### Computed surface energy and mean nearest-neighbour distance for films that contain zirconium

I calculated the surface energy and mean nearest-neighbour distance of 6 films that contain zirconium with PET-MAD-S 1.6, running UPET 0.3.1, and set out the values in the table below.

```
crystal,crystal structure,film,surface energy (J/m²),mean nearest-neighbour distance (Å)
ZrTi2N3(110),I4/mmm,6.5 Å,1.319,2.08
ZrTiSi2Ge2(110),F222,6.5 Å,1.549,2.50
Zr2Rh(101),I4/mcm,4.2 Å,1.761,2.54
Zr2Zn(100),I4/mmm,6.6 Å,1.868,2.86
ZrHf3N4(11-20),R-3m,6.4 Å,2.825,2.15
Zr3NbC4(11-20),R-3m,6.6 Å,3.326,2.15
```

For these crystals, mean nearest-neighbour distance and surface energy seem to vary independently of one another. The mean nearest-neighbour distance ranges from 2.08 Å for ZrTi2N3(110) to 2.86 Å for Zr2Zn(100).